Calculations with HSE06 in VASP yield the band gap, density and volume per atom of 14 crystals of two elements, which the table collects.

| crystal | structure | band gap (eV) | density (g/cm³) | volume per atom (Å³) |
|---|---|---|---|---|
| BiS | R-3m | 0.0 | 7.8 | 25.6 |
| CuAu | P4/mmm | 0.0 | 14.6 | 14.8 |
| BN | zinc blende | 5.8 | 3.5 | 5.8 |
| BaTe | rock salt | 2.3 | 5.0 | 44.1 |
| CdS | zinc blende | 2.1 | 4.7 | 25.6 |
| TaN | rock salt | 0.0 | 15.4 | 10.5 |
| PbSe | CsCl type | 0.0 | 8.9 | 26.6 |
| TaF3 | ReO3 type | 0.0 | 5.8 | 17.1 |
| CdS | rock salt | 1.2 | 5.9 | 20.5 |
| AgRh | WC type | 0.0 | 11.3 | 15.4 |
| Si3Ge | P-4m2 | 1.0 | 3.1 | 20.7 |
| ZnS | zinc blende | 3.3 | 4.1 | 20.0 |
| PbS | rock salt | 0.9 | 7.5 | 26.6 |
| CdSe | wurtzite | 1.5 | 5.5 | 29.1 |

The volume per atom does not follow the density in any recognisable way within this table. A crystal's density is its mean atomic mass divided by its volume per atom. The conversion from u per Å³ to g/cm³ requires a factor of 1.6605. The volume per atom ranges from 5.8 Å³ for BN to 44.1 Å³ for BaTe.